All 10 crystals with the fcc structure in the table were run through GPAW with PBEsol to obtain their density of states near the Fermi level, density of states at the Fermi level and volume per atom.

| crystal | DOS within 0.2 eV of the Fermi level (states/eV per atom) | DOS at the Fermi level (states/eV per atom) | volume per atom (Å³) |
|---|---|---|---|
| Ag | 0.263 | 0.264 | 16.6 |
| Au | 0.284 | 0.284 | 17.2 |
| Cu | 0.297 | 0.298 | 11.4 |
| Co | 1.140 | 1.176 | 10.5 |
| Ta | 1.203 | 1.179 | 18.2 |
| W | 1.273 | 1.331 | 16.0 |
| Hf | 1.440 | 1.433 | 21.7 |
| Mn | 1.423 | 1.442 | 10.4 |
| Ti | 1.638 | 1.651 | 16.6 |
| Pt | 1.782 | 1.968 | 15.1 |

Of all entries, Hf comes out with the largest volume per atom (21.7 Å³) and Mn with the smallest volume per atom (10.4 Å³). For this set, density of states at the Fermi level shows no obvious dependence on volume per atom.